## Band gap, formation energy and effective electron mass for crystals of space group Cmm2: calculated values

The table below lists band gap, formation energy and effective electron mass for 11 crystals of space group Cmm2, all calculated with PBE in VASP.

| crystal | band gap (eV) | formation energy (eV/atom) | electron mass (mₑ) |
|---|---|---|---|
| ZrHf2SiO8 | 2.6 | -3.178 | 0.752 |
| MgCd3Se2S2 | 1.2 | -0.797 | 0.131 |
| Hf2GeSnO8 | 2.3 | -2.528 | 0.395 |
| ZrHfSn2O8 | 2.4 | -2.530 | 0.424 |
| ZrHf4Pb5O15 | 2.3 | -2.562 | 0.333 |
| ZrHf2Pb3O9 | 2.2 | -2.550 | 0.335 |
| ZnCd3Te2Se2 | 0.5 | -0.529 | 0.052 |
| TiGeSn2O8 | 1.7 | -1.966 | 0.895 |
| HfGeSn2O8 | 1.5 | -2.090 | 0.258 |
| SrZrAg2S4 | 1.1 | -1.103 | 0.567 |
| ZrSn2Pb3O9 | 2.2 | -1.756 | 0.502 |

As a rule, crystals with a larger band gap here have a lower formation energy, though not every pair follows it. The tendency does not hold for Hf2GeSnO8 compared with ZrHf2Pb3O9. Although the band gap of Hf2GeSnO8 is larger, at 2.3 eV against 2.2 eV, its formation energy of -2.528 eV/atom is higher than the -2.550 eV/atom of ZrHf2Pb3O9.

The same thing happens with ZrSn2Pb3O9 and HfGeSn2O8. Here ZrSn2Pb3O9 has the larger band gap, 2.2 eV against 1.5 eV, yet its formation energy is higher: -1.756 eV/atom for ZrSn2Pb3O9 and -2.090 eV/atom for HfGeSn2O8. Among the crystals that contain oxygen, 8 in number, the mean band gap is 2.1 eV. For the other crystals it is 0.9 eV.